**Computed electron affinity, band gap and ionisation energy for films that contain selenium**

For 8 films that contain selenium we calculated the electron affinity, band gap and ionisation energy with TASK, using VASP 6.6.1. The results are collected in the table below. Keep in mind that the geometries come from an earlier relaxation with HSE06.

```
crystal,crystal structure,film,electron affinity (eV),band gap (eV),ionisation energy (eV)
SrAlGaSe4(100),P4/nbm,3.8 Å,2.45,3.673,6.1
AlCdAsSe(11-20),R3m,4.1 Å,2.56,3.472,6.0
ZnAlAsSe(11-20),R3m,6.0 Å,3.92,1.849,5.8
Mg2CdSe3(010),Cc,6.3 Å,2.43,3.791,6.2
Cd4HgTe4Se(010),Imm2,11.4 Å,3.91,1.556,5.5
MgSn2Pb2Se5(100),Imm2,8.3 Å,2.59,1.860,4.4
MgSnPbSe3(11-20),P3m1,8.3 Å,2.46,2.453,4.9
CuBSe2(110),I-42d,5.6 Å,3.84,1.425,5.3
```

The band gap spans a range from 1.425 eV for CuBSe2(110) up to 3.791 eV for Mg2CdSe3(010). The table shows an inverse tendency between band gap and electron affinity. A larger band gap mostly comes with a smaller electron affinity.

ZnAlAsSe(11-20) and CuBSe2(110) go against this tendency. The band gap of ZnAlAsSe(11-20) (1.849 eV) is larger than that of CuBSe2(110) (1.425 eV), yet its electron affinity (3.92 eV) is larger than the electron affinity of CuBSe2(110) (3.84 eV). Although the band gap of ZnAlAsSe(11-20) (1.849 eV) almost matches that of MgSn2Pb2Se5(100) (1.860 eV), the electron affinity does not: 3.92 eV against 2.59 eV.